**Volume per atom, minimum optical phonon frequency and elastic constant C12 computed for crystals that contain niobium**

Below are calculated values of the volume per atom, minimum optical phonon frequency and elastic constant C12 for 7 crystals that contain niobium, obtained with MACE-MPA-0 in MACE 0.3.16.

```
crystal,structure,volume per atom (Å³),min. optical phonon at Γ (cm⁻¹),C12 (GPa)
Nb2V2MoC5,R-3m,10.3,-53.6,192.6
TaNb2VN4,R-3m,10.5,-51.4,197.1
NbGe2Sn,P-4m2,27.7,20.7,57.4
HfTa2NbC4,R3m,11.5,87.8,194.1
TaNbGe2,R-3m,17.9,97.8,87.8
TaNb2,I4/mmm,18.3,138.8,136.4
TiNbSiC,R3m,13.7,165.8,126.5
```

The elastic constant C12 tends to run against the volume per atom, being lower for most crystals whose volume per atom is larger. A counterexample is TaNb2VN4, whose volume per atom (10.5 Å³) is larger than that of Nb2V2MoC5 (10.3 Å³) but whose elastic constant C12 (197.1 GPa) is higher than the value for Nb2V2MoC5 (192.6 GPa). The mean elastic constant C12 is 171.1 GPa among the 3 crystals that contain carbon and 119.7 GPa among those that do not. The highest elastic constant C12 in the table belongs to TaNb2VN4, at 197.1 GPa, while NbGe2Sn has the lowest, at 57.4 GPa.

Negative values among the phonon frequencies in the table represent imaginary frequencies. Their presence means that this form of the structure is not stable.